Crystals of space group Amm2 that contain germanium: minimum optical phonon frequency, Poisson's ratio and volume per atom

The table below gathers 9 crystals of space group Amm2 that contain germanium and gives their minimum optical phonon frequency, Poisson's ratio and volume per atom, all calculated with MACE-MPA-0 in MACE.

```
crystal       min. optical phonon at Γ (cm⁻¹)  Poisson's ratio  volume per atom (Å³)
NiPtGe                                     57            0.417                  14.1
NiIrGe                                     67            0.390                  13.6
PtIr3Si2Ge2                                57            0.348                  14.5
Zr2ZnNi2Ge                                 64            0.296                  15.3
BaScSiGe                                   97            0.272                  27.2
W4Si7Ge                                   109            0.232                  13.7
NbWSi3Ge                                  136            0.223                  14.3
VWSi3Ge                                   144            0.208                  13.6
Ti2Mo2Si5Ge3                               95            0.195                  14.2
```

The Poisson's ratio and the minimum optical phonon frequency tend to pull in opposite directions: where the Poisson's ratio is higher, the minimum optical phonon frequency is usually lower. The trend does not always hold. W4Si7Ge has a higher Poisson's ratio than Ti2Mo2Si5Ge3 (0.232 against 0.195), yet its minimum optical phonon frequency is higher: 109 cm⁻¹ compared with 95 cm⁻¹. Among the 6 entries that contain silicon, the mean Poisson's ratio is 0.246, while for the others it is 0.368. The Poisson's ratio spans a range from 0.195 for Ti2Mo2Si5Ge3 up to 0.417 for NiPtGe.

Calculations of this kind cannot tell whether all of these crystals can actually be made, and some of them exist only on paper.